The table below lists the distance to the site's neighbours and maximum gap near the Fermi level of 13 bromine-doped crystals, all calculated with r2SCAN in the unnamed code.

```
crystal    crystal structure                             defect  mean distance to neighbours (Å)  max. gap near the Fermi level (eV)
InAgS2                Pna2_1         Br-doped, cell of 32 atoms                           2.9003                                 0.9
SiO2                   I-42d         Br-doped, cell of 24 atoms                           2.4191                                 3.3
InTe                       –  Br-doped, sheet, cell of 36 atoms                           2.8716                                 1.6
ZnI2                       –  Br-doped, sheet, cell of 36 atoms                           2.4494                                 3.3
Sb2Te3                     –  Br-doped, sheet, cell of 35 atoms                           3.1231                                 0.8
In2SeS                     –  Br-doped, sheet, cell of 36 atoms                           2.8275                                 1.9
Zr3HfSe8                   –  Br-doped, sheet, cell of 36 atoms                           2.9215                                 1.3
PbS                rock salt         Br-doped, cell of 32 atoms                           3.1612                                 0.6
CuInS2                 P-4m2         Br-doped, cell of 32 atoms                           2.8202                                 0.2
Ba5Ta4O15              P-3m1         Br-doped, cell of 24 atoms                           2.5638                                 3.2
GaAs                wurtzite         Br-doped, cell of 48 atoms                           2.7865                                 0.9
MoS2                       –  Br-doped, sheet, cell of 36 atoms                           2.6334                                 1.5
GeS2                    Fdd2         Br-doped, cell of 36 atoms                           2.7596                                 1.0
```

There is a general tendency for the distance to the site's neighbours to decrease as the maximum gap near the Fermi level increases, with some departures from it. The trend does not hold for Br-doped Zr3HfSe8 and Br-doped CuInS2. Although the maximum gap near the Fermi level of Br-doped Zr3HfSe8 is larger (1.3 eV compared with 0.2 eV), its distance to the site's neighbours of 2.9215 Å is larger than the 2.8202 Å of Br-doped CuInS2. Another exception concerns Br-doped InTe and Br-doped GaAs. Although the maximum gap near the Fermi level of Br-doped InTe (1.6 eV) is larger than that of Br-doped GaAs (0.9 eV), the distance to the site's neighbours of Br-doped InTe (2.8716 Å) is larger than that of Br-doped GaAs (2.7865 Å). The distance to the site's neighbours is largest for Br-doped PbS and smallest for Br-doped SiO2, with values of 3.1612 Å and 2.4191 Å respectively.